For 10 lead-doped crystals, the substitution energy and maximum gap near the Fermi level were calculated with LDA, using CP2K. The results are collected in the following table.

```
crystal	crystal structure	defect	substitution energy (eV)	max. gap near the Fermi level (eV)
GeSb2Te2S2	R3m	Pb-doped, cell of 28 atoms	-0.476	0.3
Ag2BrCl	R-3m	Pb-doped, cell of 28 atoms	0.071	0.8
CdP2	Pna2_1	Pb-doped, cell of 24 atoms	1.597	0.6
Al2GaInTeSe3	–	Pb-doped, sheet, cell of 32 atoms	1.855	1.0
GaInN2	P3m1	Pb-doped, cell of 36 atoms	2.031	0.3
Al2PN	P3m1	Pb-doped, cell of 36 atoms	2.122	0.6
Al3AsP2	Imm2	Pb-doped, cell of 30 atoms	2.371	1.2
ZnGa2O4	spinel	Pb-doped, cell of 28 atoms	4.288	1.5
CaF2	fluorite	Pb-doped, cell of 48 atoms	5.407	5.9
ScAl5N6	R3	Pb-doped, cell of 48 atoms	6.665	2.2
```

The substitution energy and the maximum gap near the Fermi level went largely together: a higher substitution energy usually came with a larger maximum gap near the Fermi level. An exception was found in Pb-doped GaInN2 and Pb-doped Ag2BrCl. Although the substitution energy was higher for Pb-doped GaInN2 (2.031 eV) than for Pb-doped Ag2BrCl (0.071 eV), the maximum gap near the Fermi level of Pb-doped GaInN2 was smaller: 0.3 eV against 0.8 eV. Only neutral defects were considered, with energies defined for exchange of atoms with the pure elements.